# Films that contain chromium: maximum atomic spin moment and density of states near the Fermi level

We report here the maximum atomic spin moment and density of states near the Fermi level of 8 films that contain chromium, as calculated at the PBE level in VASP. Prior to these calculations, all structures were relaxed with PBEsol.

| crystal | crystal structure | film | max. spin moment of an atom (μB) | DOS within 0.2 eV of the Fermi level (states/eV per atom) |
|---|---|---|---|---|
| CrPdSiSb(10-10) | – | 7 Å, Si at the surface | 3.072 | 0.62 |
| CrPdSbP(10-10) | – | 7 Å, P at the surface | 2.742 | 0.57 |
| CrPdSbAs(10-10) | – | 7 Å, As at the surface | 2.879 | 0.54 |
| CrRu2Si(110) | Heusler | 8.3 Å | 2.196 | 0.89 |
| CrTe(10-10) | NiAs type | 3.5 Å | 3.793 | 0.34 |
| ZrCrN2(110) | P4/mmm | 8.8 Å | 2.799 | 0.33 |
| CrFe2MoSi4(001) | – | 9 Å, Cr at the surface | 2.876 | 0.72 |
| Mn3CrTe4(10-10) | P-3m1 | 3.6 Å | 3.722 | 0.75 |

No clear relationship between the maximum atomic spin moment and the density of states near the Fermi level is apparent in this table. Crystals that contain silicon, of which there are 3, show a mean maximum atomic spin moment of 2.715 μB, against 3.187 μB for the rest of the table.